**Crystals of space group I4_1/amd and their mean nearest-neighbour distance, electron–phonon coupling constant and c-axis phonon-limited resistivity at 300 K**

Here we compare 12 crystals of space group I4_1/amd. For each, the table gives the mean nearest-neighbour distance, electron–phonon coupling constant and c-axis phonon-limited resistivity at 300 K. These were calculated with PBEsol, using the unnamed code.

<table>
<tr><th>crystal</th><th>mean nearest-neighbour distance (Å)</th><th>electron–phonon coupling λ</th><th>c-axis phonon-limited resistivity at 300 K (μΩ cm)</th></tr>
<tr><td>CuPt</td><td>2.656</td><td>0.187</td><td>13</td></tr>
<tr><td>TiAl</td><td>2.703</td><td>0.190</td><td>23</td></tr>
<tr><td>ZrTiC2</td><td>2.203</td><td>0.220</td><td>18</td></tr>
<tr><td>SrSi2</td><td>2.599</td><td>0.371</td><td>48</td></tr>
<tr><td>NbAl</td><td>2.765</td><td>0.379</td><td>15</td></tr>
<tr><td>PtRh</td><td>2.720</td><td>0.434</td><td>9</td></tr>
<tr><td>HfNbC2</td><td>2.257</td><td>0.522</td><td>31</td></tr>
<tr><td>ZrTaC2</td><td>2.248</td><td>0.544</td><td>20</td></tr>
<tr><td>NbB2</td><td>1.992</td><td>0.622</td><td>9</td></tr>
<tr><td>Si</td><td>2.488</td><td>0.675</td><td>7</td></tr>
<tr><td>TaB2</td><td>1.986</td><td>0.688</td><td>9</td></tr>
<tr><td>Sn</td><td>3.019</td><td>0.776</td><td>14</td></tr>
</table>

There is no clear tendency linking the electron–phonon coupling constant to the mean nearest-neighbour distance here. Compare Si with TaB2. The electron–phonon coupling constant is almost equal, 0.675 against 0.688. The mean nearest-neighbour distance, however, is 2.488 Å against 1.986 Å.